Crystals that contain niobium: density, elastic constant C44, Poisson's ratio and elastic constant C11

We calculated the density, elastic constant C44, Poisson's ratio and elastic constant C11 of 19 crystals that contain niobium. The method was MACE-MPA-0. The program was MACE 0.3.16. The results are collected in the table below.

\begin{tabular}{lrrrrr}
\hline
crystal & structure & density (g/cm³) & C44 (GPa) & Poisson's ratio & C11 (GPa) \\
\hline
NbMnP2 & P-3m1 & 6.116 & 165 & 0.2413 & 209.1 \\
TaNbV2C4 & P4/mmm & 8.584 & 144 & 0.2581 & 551.5 \\
TiNb2MoN4 & P-3m1 & 7.689 & 141 & 0.3002 & 565.8 \\
Nb3AlC2 & P6\_3/mmc & 6.681 & 128 & 0.2726 & 364.9 \\
Cs2TaNbO6 & P4/mmm & 7.309 & 105 & 0.2369 & 309.4 \\
Li2NbSbO6 & R-3 & 4.901 & 102 & 0.2184 & 252.5 \\
NbNi2Si2 & I4/mmm & 6.877 & 84 & 0.3269 & 242.1 \\
NbNi6Mo & P-6m2 & 9.217 & 80 & 0.3186 & 347.0 \\
NbRh & P4/mmm & 10.156 & 79 & 0.3443 & 343.9 \\
TiNbO4 & P-42\_1m & 4.917 & 72 & 0.3318 & 250.8 \\
NbP2 & I4/mmm & 5.997 & 69 & 0.3046 & 364.5 \\
TiNb4C2N3 & P-6m2 & 7.278 & 66 & 0.3503 & 546.3 \\
Nb2Ni & I4/mcm & 8.457 & 57 & 0.3861 & 264.6 \\
TaNbGa2O8 & I-4m2 & 6.575 & 54 & 0.3490 & 411.5 \\
KNb2BiO6 & Fm-3m & 6.476 & 51 & 0.3210 & 273.0 \\
NbAu & P4/nmm & 13.173 & 47 & 0.3841 & 190.1 \\
NbRu & P4/mmm & 10.056 & 39 & 0.3688 & 326.1 \\
NaLaNb2O6 & P4/mmm & 5.558 & 29 & 0.3641 & 342.0 \\
NbAlCO & P3m1 & 4.872 & 16 & 0.4142 & 187.0 \\
\hline
\end{tabular}

A pattern appears when we sort by Poisson's ratio. As the Poisson's ratio becomes higher, the elastic constant C44 mostly becomes lower. Some crystals may break the pattern. Be careful with this trend. For TaNbV2C4, the Poisson's ratio is 0.2581 and the elastic constant C44 is 144 GPa. For Li2NbSbO6, the Poisson's ratio is 0.2184 and the elastic constant C44 is 102 GPa. Here the higher Poisson's ratio comes with an elastic constant C44 that is higher. Let us start with the elastic constant C44. NbMnP2 has the highest elastic constant C44 in the table, at 165 GPa. NbAlCO has the lowest, at 16 GPa.